This table collects calculated electronic permittivity, volume per atom and minimum direct gap for 6 crystals of space group Imm2. The calculations were carried out in VASP with PBE.

```
crystal    electronic relative permittivity  volume per atom (Å³)  minimum direct gap (eV)
LaScAl2O6                             4.582                10.529                     3.70
LaLuAl2O6                             4.410                10.682                     4.50
LiNO2                                 2.658                10.697                     2.34
MgZn2O3                               4.124                12.308                     1.42
NaNO2                                 2.206                13.982                     2.62
Zn2CdS3                               6.050                21.978                     1.54
```

On the whole, crystals with a larger volume per atom have a smaller minimum direct gap, although the pattern is not perfect. One exception concerns LaLuAl2O6 and LaScAl2O6. The volume per atom is larger for LaLuAl2O6 (10.682 Å³) than for LaScAl2O6 (10.529 Å³), while the minimum direct gap of LaLuAl2O6, at 4.50 eV, is larger than that of LaScAl2O6, at 3.70 eV. The minimum direct gap is largest for LaLuAl2O6, at 4.50 eV, and smallest for MgZn2O3, at 1.42 eV.

It is worth bearing in mind that volumes from PBE tend to be slightly larger than measured, which makes the densities slightly too low.